## Table of refractive index and band gap for crystals of three elements

N12 calculations in VASP 6.6.1 supplied the refractive index and band gap of the 7 crystals of three elements in the following table. No relaxation was performed at this stage. The structures had already been relaxed with r2SCAN. The mean atomic mass is not a calculated result. It follows directly from the chemical formula.

```
crystal  structure  mean atomic mass (u)  long-wavelength refractive index  band gap (eV)
Ga2TeS2     I4_1md                  66.2                             2.467            2.1
TaInO4        P2/c                  60.0                             2.172            3.7
NbInO4        P2/c                  45.3                             2.258            3.2
ZnGeO3         R3c                  37.2                             2.105            2.1
MgAs2O6       C2/m                  30.0                             1.807            2.7
Y2C3N6        C2/m                  27.1                             2.096            2.5
MgV2O6        C2/m                  24.7                             2.030            2.5
```

The refractive index and the mean atomic mass broadly go together: crystals whose refractive index is higher mostly have a higher mean atomic mass. An exception is NbInO4: its refractive index is higher than that of TaInO4 (2.258 against 2.172), yet its mean atomic mass is lower (45.3 u against 60.0 u). Of the crystals in the table, Ga2TeS2 has the highest refractive index, at 2.467, and MgAs2O6 the lowest, at 1.807.